Below are 7 films that contain lanthanum. For each, the density of states near the Fermi level and work function were calculated. The calculations used PBE in SIESTA.

\begin{tabular}{lrrrr}
\hline
crystal & crystal structure & film & DOS within 0.2 eV of the Fermi level (states/eV per atom) & work function (eV) \\
\hline
LaZn2InAs(100) & P4/nmm & 7.1 Å & 0.5 & 3.69 \\
LaSb(001) & – & 13 Å, La at the surface & 0.1 & 3.55 \\
La3ScIn2(10-10) & P-3m1 & 9.6 Å & 1.2 & 2.72 \\
LaMg(110) & CsCl type & 14.0 Å & 1.1 & 2.57 \\
LaC2(110) & I4/mmm & 11.0 Å & 0.4 & 2.32 \\
SrLaBi(100) & I4/mmm & 4.9 Å & 1.8 & 1.46 \\
La2BiO2(101) & I4/mmm & 11.6 Å & 0.1 & 1.40 \\
\hline
\end{tabular}

The table shows no clear relation between the density of states near the Fermi level and the work function. LaZn2InAs(100) has the largest work function in the table, at 3.69 eV. La2BiO2(101) has the smallest, at 1.40 eV.